### Point defects in crystals that contain indium: change in volume per atom and distance to the site's neighbours

We calculated the change in volume per atom and distance to the site's neighbours of 11 point defects in crystals that contain indium with LDA, using VASP. The values are collected below.

```json
[
  {"crystal": "Ga2InSbAs2", "crystal structure": "P3m1", "defect": "Te-doped, cell of 24 atoms", "change in volume (%)": 1.3, "mean distance to neighbours (Å)": 2.706},
  {"crystal": "GaInAs2", "crystal structure": "P3m1", "defect": "Cd-doped, cell of 32 atoms", "change in volume (%)": -0.6, "mean distance to neighbours (Å)": 2.549},
  {"crystal": "In3As2N", "crystal structure": "P3m1", "defect": "12.5% Ge", "change in volume (%)": -0.4, "mean distance to neighbours (Å)": 2.548},
  {"crystal": "GaIn3N4", "crystal structure": "Pm", "defect": "Cd-doped, cell of 32 atoms", "change in volume (%)": 2.0, "mean distance to neighbours (Å)": 2.226},
  {"crystal": "InCuO2", "crystal structure": "P6_3/mmc", "defect": "25% Sn, −3.6% biaxial strain in the (0001) plane", "change in volume (%)": 1.2, "mean distance to neighbours (Å)": 2.196},
  {"crystal": "GaIn2N3", "crystal structure": "P3m1", "defect": "C-doped, cell of 36 atoms", "change in volume (%)": 0.5, "mean distance to neighbours (Å)": 2.067},
  {"crystal": "Sc5InN6", "crystal structure": "P-3m1", "defect": "Si-doped, cell of 48 atoms", "change in volume (%)": -2.0, "mean distance to neighbours (Å)": 2.025},
  {"crystal": "Ga5InN6", "crystal structure": "P3m1", "defect": "16.7% C", "change in volume (%)": 1.4, "mean distance to neighbours (Å)": 1.992},
  {"crystal": "Ga2InN3", "crystal structure": "P3m1", "defect": "Si-doped, cell of 24 atoms", "change in volume (%)": -0.9, "mean distance to neighbours (Å)": 1.799},
  {"crystal": "ScInCu2O4", "crystal structure": "P-3m1", "defect": "25% N", "change in volume (%)": 0.4, "mean distance to neighbours (Å)": 1.747},
  {"crystal": "InB2N3", "crystal structure": "P6_3/mcm", "defect": "Be-doped, cell of 36 atoms", "change in volume (%)": -0.4, "mean distance to neighbours (Å)": 1.604}
]
```

Of all entries, Te-doped Ga2InSbAs2 reaches the largest distance to the site's neighbours with 2.706 Å, while Be-doped InB2N3 stays at 1.604 Å, the smallest value listed. In this set, the change in volume per atom does not follow the distance to the site's neighbours in any clear way. Averaged over the 3 crystals that contain arsenic, the distance to the site's neighbours is 2.601 Å. For the rest it is 1.957 Å. Close in distance to the site's neighbours (2.025 Å against 1.992 Å), Si-doped Sc5InN6 and Ga5InN6 with 16.7% C still differ clearly in change in volume per atom (−2.0 % against 1.4 %).